The table below lists the volume per atom and density of 9 crystals of space group P2/m, calculated with GFN1-xTB in tblite 0.8.0. The mean atomic mass is determined by the formula and does not depend on the calculations.

```
crystal	volume per atom (Å³)	density (g/cm³)	mean atomic mass (u)
GaAlAs2	24.4	4.190	61.6
W2SeS3	17.5	8.600	90.5
ZrTi7N8	9.2	6.064	33.6
NbW7	16.8	17.080	172.5
V6CN5	8.4	6.403	32.3
Ti7MoN8	9.2	6.104	33.9
IrRu3O8	10.8	7.995	52.0
W2Se3S	18.4	9.600	106.1
Nb7V	17.6	8.267	87.7
```

Crystals with a higher density tend to have a higher mean atomic mass as well, although the trend is not perfect. Compare V6CN5 with GaAlAs2: V6CN5 has the higher density (6.403 g/cm³ against 4.190 g/cm³) but the lower mean atomic mass (32.3 u against 61.6 u). Why is GaAlAs2 less dense than V6CN5 despite its heavier atoms? Its atoms occupy more room, 24.4 Å³ per atom compared with 8.4 Å³, and density is the mean atomic mass divided by the volume per atom. Of the crystals in the table, 3 contain tungsten. Their mean density is 11.760 g/cm³, whereas that of the rest is 6.504 g/cm³. The highest density here is that of NbW7, 17.080 g/cm³, and the lowest is found for GaAlAs2, 4.190 g/cm³.